## Calculated maximum zone-centre phonon frequency without LO shift, minimum direct gap, longitudinal speed of sound and Poisson's ratio for crystals of three elements

For 7 crystals of three elements, maximum zone-centre phonon frequency without LO shift, minimum direct gap, longitudinal speed of sound and Poisson's ratio were computed using PBEsol in GPAW 26.7.0, and the results are collected below.

```
crystal                max. phonon at Γ, no LO shift (cm⁻¹)  minimum direct gap (eV)  longitudinal speed of sound (km/s)  Poisson's ratio
MgTiSe3 (R-3)                                         300.2                     0.57                                4.61             0.32
Ga2GeS (I-42d)                                        295.3                     0.65                                4.89             0.28
TiSi2C3 (I-4m2)                                       820.6                     0.76                                9.46             0.32
CdPbSe2 (Pmn2_1)                                      166.8                     0.95                                3.03             0.34
LuNiSb (half-Heusler)                                 197.5                     1.23                                4.46             0.24
MgZnTe2 (P-4m2)                                       275.2                     1.55                                3.70             0.33
Sr4SeS3 (Pm-3m)                                       200.7                     2.25                                4.90             0.24
```

- Crystals with a higher maximum zone-centre phonon frequency without LO shift mostly have a higher longitudinal speed of sound as well, though not in every case.
- MgTiSe3 and Sr4SeS3 go against this: MgTiSe3 has the higher maximum zone-centre phonon frequency without LO shift (300.2 cm⁻¹ against 200.7 cm⁻¹), yet its longitudinal speed of sound is lower, 4.61 km/s against 4.90 km/s.
- Of all entries, TiSi2C3 has the highest maximum zone-centre phonon frequency without LO shift (820.6 cm⁻¹) and CdPbSe2 the lowest (166.8 cm⁻¹).